Crystals that contain oxygen: volume per atom and density

These 10 crystals that contain oxygen are listed with their volume per atom and density, which we calculated with PET-OMat-S in UPET 0.3.1. No calculation is needed for the mean atomic mass, since the formula fixes it.

| crystal | structure | mean atomic mass (u) | volume per atom (Å³) | density (g/cm³) |
|---|---|---|---|---|
| Ba2GeO4 | I4/mmm | 58.76 | 15.5 | 6.3 |
| Zr3HfO8 | C2/m | 48.35 | 13.0 | 6.2 |
| ZrTiNb2O8 | Pmm2 | 37.74 | 10.9 | 5.7 |
| MgZn2O3 | Immm | 33.84 | 10.0 | 5.6 |
| Cu2GeO4 | I4_1/amd | 37.67 | 11.4 | 5.5 |
| TiNbMo2O8 | C2/m | 38.39 | 12.0 | 5.3 |
| Y2Ti2O7 | Fd-3m | 35.05 | 11.9 | 4.9 |
| ZrSiO4 | I4_1/amd | 30.55 | 11.2 | 4.5 |
| MgSc4NiO8 | F-43m | 27.92 | 12.2 | 3.8 |
| FePO4 | Cmcm | 25.14 | 11.2 | 3.7 |

The highest density belongs to Ba2GeO4, at 6.3 g/cm³, and the lowest density to FePO4, at 3.7 g/cm³. A higher density usually comes with a higher mean atomic mass here, with some exceptions.

Take MgZn2O3 and TiNbMo2O8: the density is higher for MgZn2O3 (5.6 g/cm³ against 5.3 g/cm³), but the mean atomic mass is lower (33.84 u against 38.39 u). The volume per atom decides it here. For TiNbMo2O8 it is 12.0 Å³, for MgZn2O3 only 10.0 Å³. Since density is the mean atomic mass divided by that volume, TiNbMo2O8 ends up less dense even though its atoms are heavier.